Point defects in crystals that contain aluminium: defect formation energy and maximum gap near the Fermi level

6 point defects in crystals that contain aluminium are listed below with their defect formation energy and maximum gap near the Fermi level. All values were calculated with PBE in Quantum ESPRESSO 7.5.

```
crystal	crystal structure	defect	defect formation energy (eV)	max. gap near the Fermi level (eV)
AlGaO3	C2/m	Al-on-Ga antisite, cell of 30 atoms	-2.9	3.201
Al2Ga3InP6	P3m1	In-on-Ga antisite (site 2 of 3), cell of 36 atoms	0.4	1.021
AlGaIn2P4	P-42m	O interstitial, cell of 33 atoms	-2.0	1.129
YAl2GaN4	P3m1	O interstitial, cell of 33 atoms	-0.6	2.057
CdAl2O4	spinel	H interstitial, cell of 29 atoms	2.6	2.441
AlGa2InO6	Cm	In-on-Ga antisite (6-fold site), cell of 30 atoms	0.6	2.219
```

Sorting by the defect formation energy gives no recognizable order in the maximum gap near the Fermi level. Averaged over the 3 crystals that contain oxygen, the maximum gap near the Fermi level is 2.620 eV. Averaged over the others, it is 1.402 eV. Neutral defects only. The reference for exchanged atoms is the pure elements.